Listed below are the density of states near the Fermi level and Fermi velocity of 7 crystals with the fcc structure. The numbers come from calculations with RPBE as the method and Elk as the code. The structures used here had been relaxed beforehand with a different method, PBEsol.

| crystal | DOS within 0.2 eV of the Fermi level (states/eV per atom) | mean Fermi velocity (×10⁵ m/s) |
|---|---|---|
| Au | 0.28 | 13.54 |
| Al | 0.38 | 14.81 |
| K | 0.76 | 8.10 |
| Pd | 2.10 | 2.93 |
| Ti | 1.63 | 3.55 |
| Pt | 1.76 | 4.36 |
| Ag | 0.26 | 14.28 |

The highest density of states near the Fermi level in this set belongs to Pd (2.10 states/eV per atom) and the lowest to Ag (0.26 states/eV per atom). As a rule, where the density of states near the Fermi level is higher, the Fermi velocity is lower. The density of states near the Fermi level of Al is higher than that of Au, 0.38 states/eV per atom compared with 0.28 states/eV per atom, and still its Fermi velocity is higher: 14.81 ×10⁵ m/s for Al, 13.54 ×10⁵ m/s for Au.